Properties of sheets that contain selenium: band gap and energy above the bulk

Listed here are 12 sheets that contain selenium with their band gap and energy above the bulk. The values were calculated with rev-vdW-DF2, using VASP.

| crystal | form | band gap (eV) | energy above the bulk (J/m²) |
|---|---|---|---|
| Bi2Te2Se | 3 layers | 0.2 | 0.40 |
| NbCrSe4 | 2 layers | 0.0 | 0.38 |
| TaPtTe2Se2 | single layer | 0.0 | 0.37 |
| CdPSe3 | single layer | 1.3 | 0.29 |
| GeSn2Se3S3 | 2 layers | 0.4 | 0.31 |
| GaIn3Se4 | 2 layers | 0.9 | 0.26 |
| PtTeSe | 2 layers | 0.0 | 0.60 |
| PtSe2 | 3 layers | 0.0 | 0.46 |
| ReMo2Se3S3 | single layer | 0.0 | 0.40 |
| AlCuSe2 | 2 layers | 0.0 | 0.34 |
| GeSnSe2S2 | 2 layers | 0.2 | 0.31 |
| Ga2Se5 | single layer | 1.4 | 0.29 |

The energy above the bulk ranges from 0.26 J/m² for GaIn3Se4 to 0.60 J/m² for PtTeSe. The band gap and the energy above the bulk broadly move in opposite directions: where the former is larger, the latter is usually lower.

The tendency does not hold for Bi2Te2Se and AlCuSe2. With a band gap of 0.2 eV, Bi2Te2Se exceeds AlCuSe2 (0.0 eV), while its energy above the bulk of 0.40 J/m² is higher than the 0.34 J/m² of AlCuSe2. Averaged over the 3 crystals that contain platinum, the energy above the bulk is 0.48 J/m². The remaining crystals average 0.33 J/m².